# Silicon vacancies in crystals that contain silicon compared by outward shift of the neighbours, maximum shift of a host atom and defect formation energy

For 10 silicon vacancies in crystals that contain silicon, the outward shift of the neighbours, maximum shift of a host atom and defect formation energy below were calculated with MACE-MPA-0 in MACE.

```
crystal	crystal structure	defect	mean outward shift of neighbours (Å)	max. shift of a host atom (Å)	defect formation energy (eV)
Si3Sn	P3m1	Si vacancy (next to 4 Si), cell of 35 atoms	-0.60	2.285	0.8
Si	C2/m	Si vacancy (site 4 of 4), cell of 47 atoms	-0.54	1.909	2.3
Si5Ge	Cmc2_1	Si vacancy (site 2 of 5), cell of 35 atoms	-0.20	0.439	2.5
Si3Ge	R-3m	Si vacancy (next to 3 Ge and 1 Si), cell of 31 atoms	-0.25	0.301	2.2
MoSiC2	P6_3mc	Si vacancy, cell of 31 atoms	0.24	0.272	4.7
Lu2Si2O7	C2/m	Si vacancy, cell of 32 atoms	0.10	0.252	15.3
TiTaSi4	Amm2	Si vacancy (site 1 of 4), cell of 29 atoms	-0.04	0.221	0.7
BaSi2	Pnma	Si vacancy (site 3 of 3), cell of 23 atoms	-0.07	0.164	0.3
ScVSi2	Pmn2_1	Si vacancy (next to 4 Sc, 2 Si and 3 V), cell of 31 atoms	-0.03	0.149	2.0
Co3NiSi8	Cmmm	Si vacancy (next to 4 Co), cell of 23 atoms	0.06	0.062	1.9
```

The Si vacancy in Si3Sn has the largest maximum shift of a host atom in the table (2.285 Å), and the Si vacancy in Co3NiSi8 has the smallest (0.062 Å). The outward shift of the neighbours tends to be smaller where the maximum shift of a host atom is larger. One exception: the Si vacancy in MoSiC2 has a larger maximum shift of a host atom than the Si vacancy in BaSi2 (0.272 Å against 0.164 Å), while its outward shift of the neighbours is larger (0.24 Å against -0.07 Å).